Point defects in crystals that contain aluminium: calculated maximum gap near the Fermi level, change in volume per atom and distance to the site's neighbours

We consider 11 point defects in crystals that contain aluminium. Their maximum gap near the Fermi level, change in volume per atom and distance to the site's neighbours were calculated at the PBEsol level with GPAW 26.7.0 and are listed in the table.

| crystal | crystal structure | defect | max. gap near the Fermi level (eV) | change in volume (%) | mean distance to neighbours (Å) |
|---|---|---|---|---|---|
| GaAlAs2 | P3m1 | Hg-doped, −0.8% biaxial strain in the (0001) plane, cell of 36 atoms | 0.6 | 0.908 | 2.582 |
| Al4AsP3 | Pm | 6.25% Ge | 1.3 | -0.039 | 2.420 |
| Al3BAs4 | Amm2 | Zn-doped, cell of 32 atoms | 0.8 | 2.191 | 2.493 |
| Al2BP3 | P3m1 | Cd-doped, cell of 24 atoms | 0.4 | 0.731 | 2.451 |
| Al2CS | R3m | Sb-doped, cell of 28 atoms | 1.0 | 3.349 | 2.543 |
| GaAlSb2 | P-4m2 | Bi-doped, cell of 32 atoms | 0.4 | 0.594 | 2.716 |
| Al6As5P | Pm | Zn-doped, cell of 24 atoms | 1.2 | -0.362 | 2.413 |
| AlF3 | R-3c | Si-doped, cell of 32 atoms | 5.7 | 0.762 | 1.886 |
| AlInP2 | R3m | 25% Sn | 0.4 | 3.090 | 2.592 |
| AlGaS3 | R-3 | 25% Si | 1.2 | -0.649 | 2.411 |
| ZnAl4SnO8 | C2/m | 12.5% N | 1.7 | -2.293 | 1.921 |

Of all entries, Bi-doped GaAlSb2 shows the largest distance to the site's neighbours and Si-doped AlF3 the smallest, at 2.716 Å and 1.886 Å respectively. In general, the distance to the site's neighbours is smaller where the maximum gap near the Fermi level is larger, with some exceptions. Compared with Cd-doped Al2BP3, Hg-doped GaAlAs2 has a larger maximum gap near the Fermi level (0.6 eV versus 0.4 eV) but a distance to the site's neighbours that is larger (2.582 Å versus 2.451 Å), contrary to the general tendency.